Effective hole mass and band gap for a set of crystals that contain silicon

This table records the effective hole mass and band gap calculated for 7 crystals that contain silicon. SIESTA was used with AM05 throughout. The crystal structures had been relaxed with PBE before these calculations.

```
crystal               hole mass (mₑ)  band gap (eV)
HfSi5N8 (Pm)                    1.12          2.735
Si5GeN8 (Pm)                    1.04          3.832
TiSi3C4 (P3m1)                  0.72          0.985
VCoSi (half-Heusler)            0.71          0.548
Si9Ge (R3m)                     0.20          0.508
Si2Ge (Cm)                      0.18          0.427
Si13Ge3 (Cm)                    0.17          0.474
```

Where the effective hole mass was larger, the band gap was usually larger too. One counterexample was HfSi5N8, whose effective hole mass of 1.12 mₑ was larger than that of Si5GeN8, at 1.04 mₑ. Its band gap, 2.735 eV, was nevertheless smaller than the 3.832 eV found for Si5GeN8. The largest band gap in the table, 3.832 eV, was found for Si5GeN8. The smallest, 0.427 eV, was found for Si2Ge.